The table lists band gap and effective electron mass for 14 crystals of space group Amm2, calculated with r2SCAN in VASP 6.6.1. Before the property calculations, each structure was relaxed with PBEsol. The mean atomic mass is given by the formula rather than calculated.

```
crystal       band gap (eV)  electron mass (mₑ)  mean atomic mass (u)
MgZn2CdO4               1.1                0.23                  41.4
GeSnPb2S6               1.7                0.23                  79.8
ZrHfGe2O8               1.6                0.29                  45.2
SnPbSb2Cl2O4            2.0                0.34                  70.4
Li4Si2PN3               0.9                0.36                  15.7
TaSbO5                  1.8                0.47                  54.7
NbTlPb2O6               1.6                0.50                  80.8
Sr2ZrHfO6               4.2                0.72                  54.1
Ba2SrTi3O9              2.5                0.72                  43.3
SrHf2PbO6               3.9                0.77                  74.8
Sr3ZrHfSnO9             4.6                0.89                  53.0
La2YScO6                3.8                1.03                  50.8
KHf2BiO6                4.1                1.12                  70.1
Sr2HfTiO6               3.1                2.42                  49.8
```

Crystals that contain strontium (5 in the table) average 1.10 mₑ in effective electron mass, while the others average 0.51 mₑ. Sorting by band gap roughly sorts by effective electron mass as well, with larger effective electron masses mostly among crystals of larger band gap. Not every pair fits. Although the band gap of Sr2ZrHfO6 is larger than that of Sr2HfTiO6 (4.2 eV, 3.1 eV), its effective electron mass, 0.72 mₑ, is smaller than the 2.42 mₑ of Sr2HfTiO6. The same deviation occurs for GeSnPb2S6 and Li4Si2PN3. With 1.7 eV against 0.9 eV, GeSnPb2S6 has the larger band gap, yet its effective electron mass of 0.23 mₑ is smaller than the 0.36 mₑ of Li4Si2PN3. Calculations of this kind do not show whether all of these crystals can be made. Some exist only on paper.